## Calculated mean nearest-neighbour distance, density and formation energy for crystals that contain calcium

For 7 crystals that contain calcium, the table gives mean nearest-neighbour distance, density and formation energy. Everything in it was computed with PET-OMat-S in UPET. The mean atomic mass column comes straight from the formula, not from the calculations.

| crystal | structure | mean nearest-neighbour distance (Å) | density (g/cm³) | formation energy (eV/atom) | mean atomic mass (u) |
|---|---|---|---|---|---|
| CaLi3MnN3 | R-3 | 1.94 | 3.0 | −0.7392 | 20 |
| CaAl2Si2 | P4mm | 2.62 | 2.1 | −0.1395 | 30 |
| Ca3PCl3 | Pm-3m | 2.86 | 2.3 | −2.1364 | 37 |
| Ca3Zn6BiAs3P2 | P31m | 2.60 | 5.1 | −0.5825 | 67 |
| Ca2MgHgPd | Imm2 | 2.94 | 5.3 | −0.5317 | 82 |
| Ca2Pb | antifluorite | 3.31 | 4.3 | −0.5190 | 96 |
| CaZrGa2Pb2 | Amm2 | 2.95 | 7.5 | −0.2347 | 114 |

There is a general tendency for the mean nearest-neighbour distance to be larger where the mean atomic mass is higher, with some exceptions. A case that breaks the pattern is Ca3Zn6BiAs3P2. Its mean atomic mass is higher than that of CaAl2Si2 (67 u vs. 30 u), and still its mean nearest-neighbour distance is smaller, 2.60 Å against 2.62 Å for CaAl2Si2. The largest mean nearest-neighbour distance here belongs to Ca2Pb, at 3.31 Å. The smallest mean nearest-neighbour distance belongs to CaLi3MnN3, at 1.94 Å.